Crystals of the Cu3Au type that contain tin: density and volume per atom

The table lists the calculated density and volume per atom of 6 crystals of the Cu3Au type that contain tin, obtained with LDA in CP2K. The mean atomic mass is not a calculated result but follows from the chemical formula.

| crystal | mean atomic mass (u) | density (g/cm³) | volume per atom (Å³) |
|---|---|---|---|
| NaSn3 | 94.78 | 6.3 | 24.93 |
| Ti3Sn | 65.58 | 6.5 | 16.86 |
| CaSn3 | 99.05 | 6.6 | 25.06 |
| La3Sn | 133.86 | 7.3 | 30.24 |
| YSn3 | 111.26 | 7.6 | 24.29 |
| LaSn3 | 123.76 | 7.9 | 26.12 |

Among these crystals the volume per atom is largest for La3Sn (30.24 Å³) and smallest for Ti3Sn (16.86 Å³). Mean atomic mass and volume per atom tend to rise together, a higher mean atomic mass mostly going with a larger volume per atom. The tendency does not hold for YSn3 and NaSn3: the mean atomic mass of YSn3 is higher (111.26 u against 94.78 u), while its volume per atom is smaller (24.29 Å³ against 24.93 Å³).